This table summarises the density, volume per atom and effective electron mass of 12 crystals that contain tellurium. The values are not measured but were calculated with PBEsol in VASP.

| crystal | density (g/cm³) | volume per atom (Å³) | electron mass (mₑ) |
|---|---|---|---|
| KNaLi2Te2 (Pmma) | 3.402 | 26.94 | 0.240 |
| MgZnCd2Te4 (P-42m) | 5.293 | 32.35 | 0.093 |
| ScTlTe2 (I4/mcm) | 6.603 | 31.72 | 0.447 |
| Rb2Cu2TeSe (P4mm) | 5.338 | 26.16 | 0.096 |
| Al2Ag2TeSe3 (C2) | 5.173 | 25.45 | 0.115 |
| Mg4Te2SeS (Aem2) | 3.382 | 28.44 | 0.187 |
| Pb5Te2S3 (R-3m) | 8.071 | 28.54 | 0.124 |
| Mg6Te5Se (P-3m1) | 4.814 | 24.80 | 0.220 |
| Mg3Zn3TeSe5 (P31m) | 4.345 | 25.21 | 0.124 |
| Rb3KNa4Te4 (P-43m) | 3.043 | 40.82 | 0.255 |
| Sr2TeO5 (C2/c) | 5.606 | 14.18 | 0.452 |
| MgZn2Te3 (P-4m2) | 5.017 | 29.67 | 0.111 |

The density and the effective electron mass show no discernible correlation here. The density ranges from 3.043 g/cm³ for Rb3KNa4Te4 to 8.071 g/cm³ for Pb5Te2S3.